Using UPET and PET-OMAD-S, we obtained the shear modulus and elastic constant C13 of 12 crystals of two elements, listed in the table that follows.

```
crystal  structure  shear modulus (GPa)  C13 (GPa)
B2Te5         I4/m                 27.6         16
Si7Sn3         R3m                 31.3         39
HfO2      P4_2/nmc                 72.8         57
Ga3Pt2       P-3m1                 44.4        112
Si5Ge        I-4m2                 48.7         61
SO2       P4_32_12                  3.2          2
WN2       P6_3/mmc                216.7        204
KNa2      P6_3/mmc                  1.6          5
ZrHf          R-3m                 19.7         70
YNb        WC type                 13.4         60
KN3         P4/mmm                  5.7         12
NbTe4       P4/mcc                 28.7         14
```

WN2 has the highest shear modulus in the table, at 216.7 GPa, and KNa2 has the lowest shear modulus, at 1.6 GPa. Broadly, where the shear modulus is higher, the elastic constant C13 is higher too. Si7Sn3 and ZrHf run against this pattern. Si7Sn3 has the higher shear modulus (31.3 GPa vs. 19.7 GPa), and still its elastic constant C13, 39 GPa, is lower than the 70 GPa found for ZrHf. Another case runs against the tendency as well. Although the shear modulus of NbTe4 (28.7 GPa) is higher than that of YNb (13.4 GPa), the elastic constant C13 of NbTe4 is lower than that of YNb, with 14 GPa against 60 GPa.